The table lists the density and effective hole mass of 20 crystals of three elements, calculated with r2SCAN in the unnamed plane-wave code.

| crystal | density (g/cm³) | hole mass (mₑ) |
|---|---|---|
| TiSiO4 (P2_1/c) | 4.29 | 1.71 |
| BaPtS3 (P6_3/mmc) | 5.97 | 0.79 |
| YInN2 (P4/nmm) | 7.02 | 0.71 |
| ScBiO3 (R32) | 7.17 | 0.77 |
| Ba2Sn3O8 (C2/m) | 5.98 | 2.17 |
| AlAuS2 (P3m1) | 6.58 | 0.57 |
| CsIBr2 (R-3m) | 4.27 | 1.46 |
| Al7GaP8 (Pm) | 2.56 | 0.44 |
| VFeP (half-Heusler) | 6.13 | 0.97 |
| Al7Sb4As3 (Cm) | 4.04 | 0.33 |
| Zn2NiO3 (P-3m1) | 6.92 | 1.46 |
| NbBiO4 (Cmmm) | 7.17 | 0.38 |
| Zr3HfS8 (I-42m) | 4.69 | 0.53 |
| SrZrO3 (P6_3/mmc) | 5.08 | 1.64 |
| Zn2Sn5O7 (C2/m) | 6.06 | 0.29 |
| In3AsP2 (Cc) | 5.00 | 0.12 |
| HfTi3O8 (C2/m) | 5.70 | 2.48 |
| TiSi4C5 (I-4m2) | 3.36 | 0.60 |
| SrPbO2 (P-3m1) | 7.87 | 0.85 |
| In2MoO6 (P4_2/mnm) | 6.32 | 1.95 |

At the top of the effective hole mass scale stands HfTi3O8 with 2.48 mₑ, at the bottom In3AsP2 with 0.12 mₑ. Ranked by density, the crystals show no orderly sequence in effective hole mass. The density is 5.97 g/cm³ for BaPtS3 and 5.98 g/cm³ for Ba2Sn3O8, nearly equal, whereas the effective hole mass is clearly different at 0.79 mₑ and 2.17 mₑ respectively. The 10 crystals that contain oxygen have a mean effective hole mass of 1.37 mₑ, the others one of 0.65 mₑ.